Below are 18 crystals of space group P-3m1 with their mean nearest-neighbour distance, elastic constant C33 and elastic constant C13. All values were calculated with SevenNet-0 using SevenNet.

| crystal | mean nearest-neighbour distance (Å) | C33 (GPa) | C13 (GPa) |
|---|---|---|---|
| CrPdSb2 | 2.76 | 169.25 | 83.99 |
| LuScO3 | 2.17 | 190.26 | 124.20 |
| CdCu2SiO4 | 1.89 | 383.60 | 128.68 |
| HfMo3N4 | 2.20 | 809.52 | 278.97 |
| MgCu2SiO4 | 1.85 | 370.31 | 97.21 |
| Na5LiF6 | 2.29 | 88.20 | 31.45 |
| IrRu6 | 2.69 | 375.25 | 268.98 |
| Ti2MoN3 | 2.13 | 390.15 | 249.55 |
| CoAu5Sn6 | 2.78 | 103.23 | 67.16 |
| Na2LiFeF6 | 2.04 | 85.36 | -5.64 |
| TaAl4C4 | 2.03 | 315.66 | 91.62 |
| CuPdSn2 | 2.69 | 136.79 | 73.67 |
| HfTiN2 | 2.19 | 532.71 | 186.64 |
| Nb4BP2C | 2.35 | 316.49 | 162.70 |
| Nb4CN3 | 2.20 | 480.40 | 235.57 |
| WMoN2 | 2.19 | 838.37 | 216.92 |
| HfTa2C3 | 2.26 | 427.10 | 231.71 |
| Ca2PbCl6 | 2.91 | 45.46 | 33.73 |

The elastic constant C33 and the elastic constant C13 mostly move together, so a higher elastic constant C33 usually means a higher elastic constant C13. HfTiN2 doesn't follow this tendency: its elastic constant C33 is higher than that of IrRu6 (532.71 GPa against 375.25 GPa), yet its elastic constant C13 is lower (186.64 GPa against 268.98 GPa).